Single layers, calculated band gap, electron affinity and ionisation energy

The table lists band gap, electron affinity and ionisation energy for 6 single layers, calculated with PBEsol in CP2K 2026.2. The input structures are PBE relaxed structures.

| crystal | band gap (eV) | electron affinity (eV) | ionisation energy (eV) |
|---|---|---|---|
| P2SeS2 | 2.1 | 3.8 | 5.98 |
| ZrSnF6 | 5.0 | 2.0 | 6.99 |
| PtS2 | 1.7 | 4.5 | 6.30 |
| Bi2SeS2 | 1.2 | 4.0 | 5.22 |
| Sb2SeS2 | 1.7 | 3.8 | 5.54 |
| As2SeS2 | 1.9 | 3.8 | 5.74 |

Crystals with a larger electron affinity mostly have a smaller band gap, with some exceptions. Compare PtS2 and Bi2SeS2. PtS2 has a larger electron affinity (4.5 eV vs 4.0 eV), but its band gap is larger: 1.7 eV vs 1.2 eV. ZrSnF6 has the largest band gap at 5.0 eV. Bi2SeS2 has the smallest band gap at 1.2 eV.